**Minimum direct gaps of crystals that contain mercury: calculated values**

The minimum direct gaps of 10 crystals that contain mercury have been calculated with mBJ, using VASP 6.6.1. The results are collected in the following table. Before the values were calculated, the structures were relaxed with PBEsol. The values of mean atomic mass were obtained from the formula, not from the calculations.

```
crystal	mean atomic mass (u)	minimum direct gap (eV)
HgS (P6_3mc)	116.33	0.703
Zn2HgTe2Se (P3m1)	110.92	0.738
HgS (wurtzite)	116.33	0.739
Zn2HgTe3 (P3m1)	119.02	1.215
Cd4Hg4SeS7 (Pm)	97.21	1.298
Zn3HgTe4 (Amm2)	113.39	1.438
CdHgS2 (Cm)	94.28	1.540
Mg3Zn2HgO6 (Cm)	41.69	2.183
HgF2 (rutile)	79.53	3.464
MgAl4HgO8 (F-43m)	32.92	3.772
```

Crystals with a larger minimum direct gap tend to have a lower mean atomic mass. An exception is found in Zn2HgTe3 and Zn2HgTe2Se: the minimum direct gap of Zn2HgTe3 is larger (1.215 eV against 0.738 eV), yet its mean atomic mass is higher (119.02 u against 110.92 u). The largest minimum direct gap in the table is found for MgAl4HgO8 (3.772 eV), the smallest for HgS (P6_3mc) (0.703 eV).